This table holds volume per atom, effective electron mass and formation energy for 13 crystals of 5 elements, each obtained from PBEsol calculations run in VASP 6.6.1.

| crystal | structure | volume per atom (Å³) | electron mass (mₑ) | formation energy (eV/atom) |
|---|---|---|---|---|
| NaLiHf4Bi2O12 | Pm | 12.749 | 0.9 | -2.7926 |
| K3NaTeSO8 | P3m1 | 16.109 | 0.7 | -1.6814 |
| K2Li3TlI3Br3 | Cm | 30.020 | 0.7 | -1.4350 |
| Li4Hf2SiGeO10 | P-4m2 | 10.987 | 0.6 | -2.7281 |
| BaMgHfTiO6 | Pmmm | 12.775 | 0.5 | -2.9907 |
| ScInSiSnO7 | P1 | 13.123 | 0.4 | -2.4033 |
| HfIn4Si2GeO14 | Cm | 12.972 | 0.3 | -2.2378 |
| ZnAlCdAgS4 | I-4 | 21.245 | 0.2 | -0.7367 |
| MgZnCd2Se2S2 | P3m1 | 24.484 | 0.1 | -0.7869 |
| Al2Ga3InAs2N4 | P1 | 14.732 | 0.1 | -0.4980 |
| Mg3Zn6Cd3Se11S | P31m | 24.441 | 0.1 | -0.7592 |
| Al3GaIn2As3P3 | Cm | 23.176 | 0.1 | -0.3621 |
| Mg2Ag4SiGeTe8 | C2 | 30.699 | 0.1 | -0.2184 |

Of all entries, Mg2Ag4SiGeTe8 reaches the largest volume per atom (30.699 Å³), while Li4Hf2SiGeO10 has the smallest (10.987 Å³). The formation energy and the volume per atom tend to increase together across the table. The trend breaks for Al2Ga3InAs2N4 and K2Li3TlI3Br3. Although the formation energy of Al2Ga3InAs2N4 is higher, at -0.4980 eV/atom against -1.4350 eV/atom, its volume per atom of 14.732 Å³ is smaller than the 30.020 Å³ of K2Li3TlI3Br3. Li4Hf2SiGeO10 is another exception. Its formation energy is higher than that of BaMgHfTiO6 (-2.7281 eV/atom against -2.9907 eV/atom), yet its volume per atom is smaller than that of BaMgHfTiO6 (10.987 Å³ against 12.775 Å³). 6 entries contain oxygen. Their volume per atom averages 13.119 Å³, compared with 24.114 Å³ for the others.